Calculated density of states near the Fermi level and Fermi velocity of crystals with the Heusler structure

This table gives the density of states near the Fermi level and Fermi velocity of 11 crystals with the Heusler structure. The values come from PBEsol calculations run in FLEUR. The crystal structures had been relaxed with r2SCAN before these calculations. The mean atomic mass follows directly from the formula of each crystal.

```
crystal	mean atomic mass (u)	DOS within 0.2 eV of the Fermi level (states/eV per atom)	mean Fermi velocity (×10⁵ m/s)
LuInAu2	170.9	0.41	9.030
InCuAu2	143.1	0.27	13.100
CoAu2Sn	142.9	1.30	2.266
LaInAg2	117.4	0.42	6.079
Cu2AuSn	110.7	0.26	10.809
AlCu2Pt	87.3	0.32	10.223
AlGaRu2	74.7	0.83	5.035
AlCuRu2	73.2	1.20	3.591
LiGa2Rh	62.3	0.39	8.227
ZrAlCu2	61.3	0.32	7.036
AlGaCo2	53.6	0.59	2.805
```

As a rule, a higher density of states near the Fermi level comes with a lower Fermi velocity. The trend is clear but not strict. Against the trend, the Fermi velocity of LuInAu2 is higher than that of ZrAlCu2, at 9.030 ×10⁵ m/s against 7.036 ×10⁵ m/s. This holds although the density of states near the Fermi level of LuInAu2 is higher, at 0.41 states/eV per atom against 0.32 states/eV per atom. The highest Fermi velocity in the table belongs to InCuAu2, at 13.100 ×10⁵ m/s. The lowest belongs to CoAu2Sn, at 2.266 ×10⁵ m/s.